The table holds calculated effective hole mass, effective electron mass and band gap for 9 crystals that contain oxygen. The method was r2SCAN, and the program was the unnamed code. The crystal structures were relaxed beforehand with r2SCAN+rVV10. The mean atomic mass needs no calculation of the crystal. The formula is enough.

| crystal | structure | mean atomic mass (u) | hole mass (mₑ) | electron mass (mₑ) | band gap (eV) |
|---|---|---|---|---|---|
| MgZnSn2O4 | P4mm | 48.89 | 0.652 | 0.37 | 1.60 |
| ZnCdSn2O4 | P4mm | 59.90 | 0.582 | 0.38 | 1.17 |
| MgGeSn4O6 | Pmm2 | 55.65 | 0.890 | 0.41 | 0.34 |
| MgGe4SnO6 | Pmm2 | 44.13 | 0.811 | 0.43 | 0.64 |
| MgGe3Sn2O6 | Pmm2 | 47.97 | 0.779 | 0.53 | 1.01 |
| PbO | P6_3mc | 111.60 | 1.265 | 0.54 | 1.88 |
| CaZnSn2O4 | P4mm | 50.86 | 0.938 | 0.70 | 1.69 |
| PtO2 | CdI2 type | 75.69 | 2.309 | 0.87 | 1.68 |
| MoO3 | P2_1/m | 35.99 | 1.718 | 1.07 | 2.33 |

The effective hole mass ranges from 0.582 mₑ for ZnCdSn2O4 to 2.309 mₑ for PtO2. There is a trend. A larger effective hole mass tends to go with a larger effective electron mass.

Not every pair follows the trend. Take MgGeSn4O6 and MgGe3Sn2O6, with an effective hole mass of 0.890 mₑ and 0.779 mₑ. The effective electron mass values are 0.41 mₑ and 0.53 mₑ. So the effective electron mass of MgGeSn4O6 is smaller, against the trend. Now group the crystals. Those that contain tin number 6. Their effective hole mass averages 0.775 mₑ, against 1.764 mₑ for the others.

These calculations do not show whether all of these crystals can be made. Some exist only on paper.